The table below lists the work function and surface energy of 10 films with (100) faces that contain silicon. All values were calculated with PBE in the unnamed plane-wave code.

```json
[
  {"crystal": "LaCu2Si2(100)", "crystal structure": "I4/mmm", "film": "8.3 Å", "work function (eV)": 3.85, "surface energy (J/m²)": 1.43},
  {"crystal": "IrSi(100)", "crystal structure": "Pnma", "film": "8.4 Å", "work function (eV)": 4.99, "surface energy (J/m²)": 2.48},
  {"crystal": "NiPdSiGe(100)", "crystal structure": "Pmn2_1", "film": "5.2 Å", "work function (eV)": 4.46, "surface energy (J/m²)": 1.23},
  {"crystal": "NiRuSiSn(100)", "crystal structure": "Pmn2_1", "film": "5.5 Å", "work function (eV)": 4.41, "surface energy (J/m²)": 1.62},
  {"crystal": "WMoSi4(100)", "crystal structure": "C2/m", "film": "12.2 Å", "work function (eV)": 4.53, "surface energy (J/m²)": 2.31},
  {"crystal": "ZrTaIr2Si2(100)", "crystal structure": "Pmn2_1", "film": "7.8 Å", "work function (eV)": 4.53, "surface energy (J/m²)": 2.61},
  {"crystal": "LaNiSi(100)", "crystal structure": "I4_1md", "film": "10.5 Å", "work function (eV)": 3.39, "surface energy (J/m²)": 1.27},
  {"crystal": "CrCoSi2(100)", "crystal structure": "P2_1", "film": "13.7 Å", "work function (eV)": 4.72, "surface energy (J/m²)": 2.44},
  {"crystal": "Mn2SiGe(100)", "crystal structure": "P2_1", "film": "13.8 Å", "work function (eV)": 4.30, "surface energy (J/m²)": 1.48},
  {"crystal": "NiPtSi2(100)", "crystal structure": "Pmn2_1", "film": "7.0 Å", "work function (eV)": 4.84, "surface energy (J/m²)": 1.57}
]
```

Crystals with a higher surface energy generally also had a larger work function. An exception to this tendency was ZrTaIr2Si2(100): its surface energy was higher than that of NiPtSi2(100) (2.61 J/m² against 1.57 J/m²), yet its work function was smaller (4.53 eV against 4.84 eV). The work function was largest for IrSi(100), at 4.99 eV, and smallest for LaNiSi(100), at 3.39 eV.